Crystals that contain manganese: minimum optical phonon frequency and mean nearest-neighbour distance

Using MACE-MPA-0 as implemented in MACE 0.3.16, the minimum optical phonon frequency and mean nearest-neighbour distance were calculated for 17 crystals that contain manganese. The results are shown below.

| crystal | structure | min. optical phonon at Γ (cm⁻¹) | mean nearest-neighbour distance (Å) |
|---|---|---|---|
| V4Mn3PbO12 | Im-3 | -236.00 | 2.017 |
| NaLiMn2O4 | P2/m | 88.45 | 2.049 |
| Mn3CoB2 | Fmm2 | 164.88 | 2.118 |
| Sr2HfMnO6 | P4/mmm | -101.14 | 2.127 |
| Mn6Zn2SeC | P4/mmm | -159.48 | 2.182 |
| MnCu2PbS4 | I-42m | 47.95 | 2.323 |
| MnZnCd2S4 | Cm | 48.70 | 2.430 |
| MnFe2 | CdI2 type | 124.06 | 2.452 |
| Mn2Fe5 | R-3m | 35.27 | 2.456 |
| MnFe3Co2 | P-3m1 | 142.15 | 2.459 |
| Mn6PtIr | P-6m2 | 87.13 | 2.494 |
| MnCo6Pt | P4/mmm | 101.38 | 2.523 |
| MnNi4Cu3 | I4/mmm | 103.44 | 2.542 |
| MnCo3Pd2Pt2 | Pmmm | 87.15 | 2.615 |
| Mn3AlIr4 | Im-3m | 84.69 | 2.632 |
| Mn2Au | I4/mmm | 84.44 | 2.703 |
| MnFePd3Pt3 | P2/m | 64.36 | 2.757 |

For this set, the minimum optical phonon frequency and the mean nearest-neighbour distance appear to be unrelated. The largest mean nearest-neighbour distance in the table is that of MnFePd3Pt3, at 2.757 Å. At the other end stands V4Mn3PbO12, with 2.017 Å.

In the table of phonon frequencies, a negative entry stands for an imaginary frequency. An imaginary frequency tells us that the structure is not stable in this form.